Crystals with the fcc structure: elastic constant C11, elastic constant C12, elastic constant C44 and mean nearest-neighbour distance

The values in the table come from r2SCAN calculations in VASP and give the elastic constant C11, elastic constant C12, elastic constant C44 and mean nearest-neighbour distance of 9 crystals with the fcc structure.

```
crystal  C11 (GPa)  C12 (GPa)  C44 (GPa)  mean nearest-neighbour distance (Å)
Yb              18       13.9       10.7                                 3.81
Pm              48       28.3       27.5                                 3.66
Y               50       32.1       27.1                                 3.61
Sn              49       52.5       13.9                                 3.39
Sc              62       46.8       30.8                                 3.29
Mg              48       35.8       29.7                                 3.17
Hf             143       86.5       72.4                                 3.16
Ga              55       59.2        3.8                                 2.93
Tc             456      255.2      179.1                                 2.72
```

The mean nearest-neighbour distance ranges from 2.72 Å for Tc to 3.81 Å for Yb. Crystals with a higher elastic constant C12 tend to have a smaller mean nearest-neighbour distance, though the relation is not strict. The tendency does not hold for Sn and Mg. With 52.5 GPa against 35.8 GPa, Sn has the higher elastic constant C12, yet its mean nearest-neighbour distance is larger: 3.39 Å against 3.17 Å.